The table lists the longitudinal speed of sound and transverse speed of sound of 19 crystals that contain nickel. All values were calculated with EAM in LAMMPS 22 Jul 2025.

```
crystal,longitudinal speed of sound (km/s),transverse speed of sound (km/s)
Fe2CoNi (Cmmm),4.924,2.4
Fe3Ni2Pd (C2/m),4.801,2.2
CoNi2Pt12 (I4/m),4.384,1.9
CoNi2Pd (Pmm2),4.829,2.3
Al2Ni2CuAg5 (Pm),4.441,2.1
FeCo4Ni (P3m1),5.341,2.6
Co3Ni2Pd3 (Pmm2),4.889,2.3
Fe6CoNi2Pd2Pt (Cm),4.513,2.1
CoNiPt2 (Cm),4.254,1.9
Fe2Co3Ni3 (Pmc2_1),5.285,2.6
Co5Ni2Pt3 (P4/mmm),4.505,2.1
Ni12PdPt2 (C2/m),4.851,2.4
Fe5Ni4Pt (Pmmm),4.579,2.2
NiCuAgPd (Cm),4.333,1.9
CoNiPd2 (Cm),4.817,2.2
CoNi2Pd (Cmmm),4.981,2.5
CoNiCu2 (I-4m2),5.145,2.8
NiPd3 (C2/c),4.742,2.1
AlNi (R-3m),6.313,3.2
```

The highest longitudinal speed of sound in the table is that of AlNi. The lowest is that of CoNiPt2. Crystals with a higher transverse speed of sound mostly have a higher longitudinal speed of sound as well. This is a tendency, not a strict rule. Compare CoNiCu2 with FeCo4Ni. The transverse speed of sound of CoNiCu2 is higher, 2.8 km/s against 2.6 km/s. But the longitudinal speed of sound of CoNiCu2 is lower, 5.145 km/s against 5.341 km/s. The 6 crystals that contain platinum have a mean longitudinal speed of sound of 4.514 km/s. The others have a mean of 4.988 km/s.